# Distance to the site's neighbours, density of states near the Fermi level and change in volume per atom of point defects in crystals that contain gold

We ran PBEsol calculations in VASP for 13 point defects in crystals that contain gold. The table shows the resulting distance to the site's neighbours, density of states near the Fermi level and change in volume per atom.

```
crystal    crystal structure                                           defect  mean distance to neighbours (Å)  DOS within 0.4 eV of the Fermi level (states/eV per atom)  change in volume (%)
BeAu                   P2_13                       In-doped, cell of 32 atoms                             2.70                                                      0.135                  1.19
MgAuSb                 I-4m2    25% Sn, −2% biaxial strain in the (001) plane                             2.76                                                      0.190                 -0.95
InAuTe2                  R3m                       Cd-doped, cell of 28 atoms                             2.82                                                      0.242                  1.50
AgAu                 WC type                                         8.33% Cd                             2.89                                                      0.245                  0.62
Au5Sb                    R32                       Bi-doped, cell of 24 atoms                             3.01                                                      0.287                  1.05
In3Ag12Au               Pmmm                                         8.33% Cd                             2.94                                                      0.288                  1.17
InAu3                   Pmmn                                         12.5% Sn                             2.96                                                      0.292                  0.35
MgGaAu                 P-62m                                         11.1% In                             2.83                                                      0.298                  1.83
Al2Au           antifluorite                       Pd-doped, cell of 24 atoms                             2.54                                                      0.314                 -0.66
AlGaAu                 I-4m2  25% Ag, +4.5% biaxial strain in the (001) plane                             2.65                                                      0.317                  0.02
AgAu3             Cu3Au type                       Pb-doped, cell of 32 atoms                             2.96                                                      0.317                  1.69
Ag2AuSn                 P3m1                                           25% Cd                             3.11                                                      0.327                  3.50
MnAuSb          half-Heusler                                           25% Co                             2.72                                                      0.774                 -1.99
```

Across the table, the density of states near the Fermi level ranges from 0.135 states/eV per atom for In-doped BeAu to 0.774 states/eV per atom for MnAuSb with 25% Co. There is no clear trend between density of states near the Fermi level and distance to the site's neighbours among these crystals.